This table contains density and bulk modulus of 11 crystals that contain nickel. The values come from SevenNet-l3i5 calculations run in SevenNet.

| crystal | structure | density (g/cm³) | bulk modulus (GPa) |
|---|---|---|---|
| NiPt2Ir2 | C2/m | 19.20 | 238.2 |
| Al4Co2NiPt | P4/mmm | 7.97 | 180.1 |
| MnCoNiPt | Pmmm | 12.04 | 155.3 |
| FeCoNi | P2/m | 8.47 | 158.7 |
| CoNi2IrSi4 | Pm | 7.83 | 181.5 |
| Ni6Ru2Si3Ge | Pm | 8.21 | 185.1 |
| YCo2Ni2B | C222 | 7.49 | 162.2 |
| NiPdSi2 | Pmn2_1 | 6.72 | 157.7 |
| CoNiCu2 | Cm | 9.03 | 199.3 |
| HfNiO3 | R3c | 8.29 | 175.4 |
| Co3Ni | Imm2 | 9.13 | 153.5 |

NiPt2Ir2 has the highest bulk modulus, at 238.2 GPa. Co3Ni has the lowest, at 153.5 GPa. In this table, density and bulk modulus appear unrelated. Similar density does not imply similar bulk modulus: CoNiCu2 (9.03 g/cm³, 199.3 GPa) and Co3Ni (9.13 g/cm³, 153.5 GPa) are an example.